The values in the table were not taken from experiment but calculated with RPBE in Quantum ESPRESSO 7.5: they gave the net spin moment per atom and density of states near the Fermi level of 7 crystals that contain titanium. The structures used here had first been relaxed with a different method, PBE. The mean atomic mass in the table was not a result of the calculations but followed directly from the formula.

```
crystal             net moment per atom (μB)  DOS within 0.2 eV of the Fermi level (states/eV per atom)  mean atomic mass (u)
HfTiCrN3 (P3m1)                         0.34                                                      0.396                    53
TiVO4 (Imm2)                            0.17                                                      0.460                    27
TiCrMoN3 (P3m1)                         0.36                                                      0.460                    40
ZrTiCrN3 (P3m1)                         0.36                                                      0.399                    39
TiNbPb2O6 (P4/mmm)                      0.05                                                      0.252                    65
TiVO4 (I-4m2)                           0.17                                                      0.552                    27
TiFeO3 (R-3)                            0.80                                                      0.439                    30
```

On the whole, the mean atomic mass was lower where the density of states near the Fermi level was higher. One exception was TiCrMoN3. Its density of states near the Fermi level of 0.460 states/eV per atom was higher than the 0.439 states/eV per atom of TiFeO3, but its mean atomic mass of 40 u was higher than the 30 u of TiFeO3. At one end of the range stood TiVO4 (I-4m2), with a density of states near the Fermi level of 0.552 states/eV per atom, the highest density of states near the Fermi level in the table. At the other end stood TiNbPb2O6, with 0.252 states/eV per atom.